### Crystals that contain lithium: density and mean nearest-neighbour distance

The following values of density and mean nearest-neighbour distance were calculated for 11 crystals that contain lithium with PET-OMat-S, using UPET. No calculation is involved in the mean atomic mass, which is determined by the formula.

```
crystal             mean atomic mass (u)  density (g/cm³)  mean nearest-neighbour distance (Å)
Li3SbTe4 (Pmm2)                    81.62            4.104                                 2.71
NaLi2Hg (Heusler)                  59.37            4.778                                 2.99
LiAlSe2 (R3m)                      47.97            3.360                                 2.38
Li2MnCoAs2 (P-4m2)                 46.27            5.200                                 2.49
Li2AlGa2As (P3m1)                  42.54            3.859                                 2.67
LiZrS2 (R3m)                       40.57            3.703                                 2.61
LiMg2Zn (Heusler)                  30.23            2.777                                 2.86
LiTiPbH6 (P4/nmm)                  29.78            4.254                                 1.90
Li2VCrO4 (C2/m)                    22.60            4.019                                 2.06
CaLiN (Pnma)                       20.34            2.353                                 2.20
Li3PO4 (I-42m)                     14.47            2.433                                 1.72
```

Where the mean nearest-neighbour distance is larger, the mean atomic mass is usually higher as well. The tendency does not hold for LiMg2Zn and LiAlSe2. Although LiMg2Zn has the larger mean nearest-neighbour distance, 2.86 Å compared with 2.38 Å, its mean atomic mass of 30.23 u is lower than the 47.97 u of LiAlSe2.

Although Li3SbTe4 and Li2AlGa2As differ little in mean nearest-neighbour distance, with 2.71 Å and 2.67 Å, the mean atomic mass is 81.62 u for Li3SbTe4 and 42.54 u for Li2AlGa2As. The mean nearest-neighbour distance ranges from 1.72 Å for Li3PO4 to 2.99 Å for NaLi2Hg.